Collected below are the maximum gap near the Fermi level and maximum atomic spin moment of 14 point defects in crystals that contain lithium, obtained from HSE06@PBE calculations carried out with GPAW. Geometries were taken from an earlier relaxation with PBEsol.

\begin{tabular}{lrrrr}
\hline
crystal & crystal structure & defect & max. gap near the Fermi level (eV) & max. spin moment of an atom (μB) \\
\hline
Na3Ca2LiI2N2 & Fmmm & Sb-doped, cell of 30 atoms & 1.125 & 0.16 \\
LiTeH & Pmc2\_1 & 12.5\% P & 1.407 & 0.24 \\
Li2NbAgS4 & P-42m & 12.5\% Br & 2.045 & 0.43 \\
LiH & R-3m & H vacancy, −2.4\% biaxial strain in the (111) plane, cell of 53 atoms & 2.068 & 0.03 \\
LiTaO3 & R3c & 4.17\% N & 2.259 & 0.26 \\
LiNbO3 & R-3 & Nb interstitial, cell of 41 atoms & 2.703 & 0.22 \\
Li7TaO6 & R3 & 16.7\% N & 2.804 & 0.26 \\
Li2IBr & P3m1 & Br vacancy, cell of 35 atoms & 2.841 & 0.03 \\
Li3TaO4 & Pmn2\_1 & Ta interstitial, cell of 33 atoms & 3.781 & 0.37 \\
NaLiNb2O6 & R3 & W-doped, cell of 40 atoms & 4.395 & 0.51 \\
LiNbF6 & R-3 & Mo-doped, cell of 32 atoms & 4.446 & 0.81 \\
NaLiCl2 & P4/mmm & Cl vacancy (next to 4 Li and 2 Na), cell of 31 atoms & 4.806 & 0.02 \\
LiCl & Immm & Li interstitial, +1.6\% biaxial strain in the (110) plane, cell of 33 atoms & 5.873 & 0.05 \\
NaLi4F5 & I4/mmm & Cd-doped, cell of 50 atoms & 6.190 & 0.24 \\
\hline
\end{tabular}

At the upper end of the maximum atomic spin moment values stands Mo-doped LiNbF6 with 0.81 μB. The lower end is held by the Cl vacancy in NaLiCl2, with 0.02 μB. No clear relation between maximum atomic spin moment and maximum gap near the Fermi level emerges from this table.